Mean nearest-neighbour distance, density and density of states near the Fermi level for crystals that contain lanthanum

Calculations with PBE in the unnamed code supplied the mean nearest-neighbour distance, density and density of states near the Fermi level shown here for 9 crystals that contain lanthanum.

```
crystal      structure  mean nearest-neighbour distance (Å)  density (g/cm³)  DOS within 0.2 eV of the Fermi level (states/eV per atom)
LaAl3Ag           I4mm                               2.7155              5.1                                                      0.280
LaY4As5           R-3m                               2.9389              5.6                                                      0.117
LaNiSi          I4_1md                               2.6071              6.1                                                      0.772
LaScTe          P4/nmm                               3.1392              6.1                                                      0.908
LaCo2Si2        I4/mmm                               2.4631              6.4                                                      0.771
LaCdNiSi          Cmmm                               2.5943              6.8                                                      0.716
LaNiSnH2      P6_3/mmc                               1.9988              7.1                                                      0.380
La2MgCdAg4      P4/mmm                               3.1364              7.3                                                      0.969
LaPd3       Cu3Au type                               2.9914             10.0                                                      0.246
```

Sorted by density of states near the Fermi level, the crystals fall in no recognizable order of density. At 10.0 g/cm³, the density of LaPd3 is the highest listed. LaAl3Ag sits at the other end with 5.1 g/cm³.